## Calculated volume per atom, maximum zone-centre phonon frequency without LO shift and minimum optical phonon frequency for crystals that contain mercury

Below are the volume per atom, maximum zone-centre phonon frequency without LO shift and minimum optical phonon frequency of 6 crystals that contain mercury. We calculated them with r2SCAN, using GPAW 26.7.0. The mean atomic mass is not a calculated result. It follows directly from the formula.

\begin{tabular}{lrrrr}
\hline
crystal & volume per atom (Å³) & mean atomic mass (u) & max. phonon at Γ, no LO shift (cm⁻¹) & min. optical phonon at Γ (cm⁻¹) \\
\hline
ZnHgS2 (P6\_3mc) & 22.6 & 82.5 & 336.7 & 26.4 \\
HgPt3 (Cu3Au type) & 16.5 & 196.5 & 168.6 & 96.7 \\
Hg3PbTe4 (P-43m) & 38.6 & 164.9 & 117.4 & 10.3 \\
HgPd (P4/mmm) & 17.7 & 153.5 & 155.6 & 116.8 \\
Hg3Te2Se (I-4m2) & 33.5 & 156.0 & 147.9 & 15.2 \\
HgS (P6\_3mc) & 26.3 & 116.3 & 282.5 & 20.9 \\
\hline
\end{tabular}

Of all the crystals here, Hg3PbTe4 has the largest volume per atom: 38.6 Å³. At the other end sits HgPt3, with 16.5 Å³. Here minimum optical phonon frequency and volume per atom mostly move in opposite directions. A higher minimum optical phonon frequency usually comes with a smaller volume per atom. HgPd is an exception. Its minimum optical phonon frequency is higher than that of HgPt3 (116.8 cm⁻¹ against 96.7 cm⁻¹). Yet its volume per atom is larger: 17.7 Å³ against 16.5 Å³.